# Elastic constant C11, elastic constant C33, maximum zone-centre phonon frequency without LO shift and mean nearest-neighbour distance of crystals of space group R-3m that contain nitrogen: Calculated Values

The table lists the elastic constant C11, elastic constant C33, maximum zone-centre phonon frequency without LO shift and mean nearest-neighbour distance of 16 crystals of space group R-3m that contain nitrogen, calculated with PET-OMAD-S in UPET.

| crystal | C11 (GPa) | C33 (GPa) | max. phonon at Γ, no LO shift (cm⁻¹) | mean nearest-neighbour distance (Å) |
|---|---|---|---|---|
| Sr2IN | 90 | 77.13 | 317.45 | 2.827 |
| CaCN2 | 98 | 203.54 | 2043.50 | 1.536 |
| CdCN2 | 113 | 247.48 | 2031.06 | 1.515 |
| NbAuN2 | 293 | 498.99 | 718.47 | 2.042 |
| NaSbN2 | 297 | 155.88 | 560.58 | 2.253 |
| Nb3Al3N8 | 336 | 461.86 | 902.55 | 1.972 |
| YZrN2 | 373 | 350.42 | 545.29 | 2.314 |
| NaTaN2 | 398 | 190.38 | 663.96 | 2.200 |
| YSc6N7 | 403 | 412.21 | 650.00 | 2.255 |
| Zr4NbN5 | 416 | 372.32 | 544.47 | 2.250 |
| ZrVN2 | 427 | 390.97 | 585.84 | 2.134 |
| Zr2Ti4NbN7 | 435 | 389.94 | 604.76 | 2.153 |
| Nb4CN3 | 442 | 437.85 | 669.81 | 2.172 |
| ZrTi4N5 | 453 | 416.30 | 612.28 | 2.123 |
| ZrTi6N7 | 467 | 426.85 | 621.42 | 2.117 |
| TaNb4N5 | 530 | 459.70 | 606.04 | 2.178 |

Crystals with a higher maximum zone-centre phonon frequency without LO shift mostly have a smaller mean nearest-neighbour distance. The tendency fails for YSc6N7 and ZrVN2. Although YSc6N7 has the higher maximum zone-centre phonon frequency without LO shift, 650.00 cm⁻¹ against 585.84 cm⁻¹, its mean nearest-neighbour distance of 2.255 Å is larger than the 2.134 Å of ZrVN2.

Likewise, the maximum zone-centre phonon frequency without LO shift of NaTaN2 is higher than that of Zr2Ti4NbN7, 663.96 cm⁻¹ against 604.76 cm⁻¹, yet the mean nearest-neighbour distance of NaTaN2 is larger, 2.200 Å against 2.153 Å. The largest mean nearest-neighbour distance in the table belongs to Sr2IN, at 2.827 Å, and the smallest to CdCN2, at 1.515 Å.